Below are calculated values of density and mean nearest-neighbour distance for 10 crystals of three elements. The calculations used PBEsol in VASP 6.6.1.

```
crystal     structure  density (g/cm³)  mean nearest-neighbour distance (Å)
PdRuSn8         I-4c2              8.3                                 2.75
SrZrAl8          C2/m              3.3                                 2.73
MgZnTe2          P3m1              4.7                                 2.67
TaNbAs4          P2/c              9.0                                 2.60
Ta3Ni2Si        Fd-3m             13.5                                 2.52
Ti6Ni16Ge7      Fm-3m              8.1                                 2.38
WSnS5              C2              3.4                                 2.29
Hf5SnN6          C2/m             12.6                                 2.23
Zr4TiO10       I4/mmm              6.0                                 2.17
TiRuO4        P-42_1m              5.7                                 1.93
```

The mean nearest-neighbour distance is largest for PdRuSn8, with 2.75 Å. It is smallest for TiRuO4, with 1.93 Å. No clear link between density and mean nearest-neighbour distance appears here.